The values in this table are calculated electron affinity and ionisation energy for 10 sheets that contain oxygen, obtained with HSEsol as implemented in VASP. Before these calculations, all structures had been relaxed with PBE.

```json
[
  {"crystal": "V2O5", "electron affinity (eV)": 7.0, "ionisation energy (eV)": 9.9},
  {"crystal": "V2Sn3O8", "electron affinity (eV)": 3.2, "ionisation energy (eV)": 6.3},
  {"crystal": "Pb4S3O", "electron affinity (eV)": 2.9, "ionisation energy (eV)": 4.4},
  {"crystal": "Pb2SO", "electron affinity (eV)": 2.7, "ionisation energy (eV)": 4.8},
  {"crystal": "Pb4SO3", "electron affinity (eV)": 2.4, "ionisation energy (eV)": 4.8},
  {"crystal": "GeSnO2", "electron affinity (eV)": 2.3, "ionisation energy (eV)": 6.1},
  {"crystal": "SnO", "electron affinity (eV)": 2.2, "ionisation energy (eV)": 6.1},
  {"crystal": "PbO", "electron affinity (eV)": 1.8, "ionisation energy (eV)": 5.2},
  {"crystal": "SrBi2O4", "electron affinity (eV)": 1.8, "ionisation energy (eV)": 5.7},
  {"crystal": "BaBi2O4", "electron affinity (eV)": 1.7, "ionisation energy (eV)": 5.7}
]
```

The electron affinity is largest for V2O5 (7.0 eV) and smallest for BaBi2O4 (1.7 eV). Sorting the crystals by ionisation energy reveals no clear pattern in the electron affinity.